The following 9 point defects in crystals that contain antimony are listed with their outward shift of the neighbours, maximum gap near the Fermi level and maximum shift of a host atom, as calculated with PBEsol in the unnamed program.

| crystal | crystal structure | defect | mean outward shift of neighbours (Å) | max. gap near the Fermi level (eV) | max. shift of a host atom (Å) |
|---|---|---|---|---|---|
| TaGa2SbO8 | Cmmm | Ga vacancy, cell of 23 atoms | 0.11 | 1.733 | 0.67 |
| Sr2GaSbO6 | I4/m | Sb vacancy, cell of 39 atoms | 0.10 | 2.325 | 0.21 |
| Na3SbSe4 | I-43m | Na vacancy, cell of 31 atoms | 0.08 | 0.881 | 0.45 |
| Al8SbAs7 | C2 | Al-on-As antisite (site 1 of 4), cell of 32 atoms | 0.07 | 0.319 | 0.26 |
| Al2SbP | R3m | P-on-Al antisite (next to 3 P and 1 Sb), cell of 28 atoms | 0.05 | 0.364 | 0.13 |
| Ga4SbAsP2 | I-4 | Ga-on-As antisite, cell of 40 atoms | -0.01 | 0.483 | 0.15 |
| Bi5SbTe9 | – | Te vacancy (site 7 of 9), sheet, cell of 29 atoms | -0.11 | 0.572 | 0.32 |
| Bi2Sb2Te5S | P1 | Te vacancy (site 1 of 5), cell of 29 atoms | -0.11 | 0.205 | 0.41 |
| Al4SbAs3 | P-42m | Al vacancy, +1.5% biaxial strain in the (001) plane, cell of 63 atoms | -0.28 | 0.390 | 0.71 |

In this table, the maximum shift of a host atom and the maximum gap near the Fermi level show no clear relation to each other.